## Crystals that contain oxygen and their calculated formation energy and mean nearest-neighbour distance

The table below lists the formation energy and mean nearest-neighbour distance of 10 crystals that contain oxygen, calculated with BLYP+D3(BJ) in SIESTA. The mean atomic mass follows from the formula alone and was not calculated.

```
crystal    structure  formation energy (eV/atom)  mean atomic mass (u)  mean nearest-neighbour distance (Å)
Sr6GeSnO2       Imm2                       -1.87                  74.9                                 2.69
Sr6GeCO2        Imm2                       -1.51                  64.2                                 2.59
GaInCu2O4      P-6m2                       -1.25                  47.0                                 1.93
CdSiO3          R-3c                       -2.06                  37.7                                 1.92
MgGeO3           R-3                       -2.30                  29.0                                 1.92
ZnSiO3           R3c                       -2.23                  28.3                                 1.84
CuSiO3           R3c                       -1.67                  27.9                                 1.83
Mg2SiGeO6         R3                       -2.63                  24.5                                 1.87
SiO2          P6_222                       -2.73                  20.0                                 1.63
SiO2        I4_1/amd                       -2.67                  20.0                                 1.78
```

The mean atomic mass and the mean nearest-neighbour distance broadly rise together. Crystals with a higher mean atomic mass mostly also have a larger mean nearest-neighbour distance. Compare ZnSiO3 with Mg2SiGeO6. The mean atomic mass is 28.3 u for ZnSiO3 and 24.5 u for Mg2SiGeO6, so it is higher for ZnSiO3, yet the mean nearest-neighbour distance of ZnSiO3, 1.84 Å, is smaller than the 1.87 Å of Mg2SiGeO6. At the upper end of the mean nearest-neighbour distance values is Sr6GeSnO2 with 2.69 Å. At the lower end is SiO2 (P6_222) with 1.63 Å. These results say nothing about whether all the crystals can be made, and a number of them are purely hypothetical.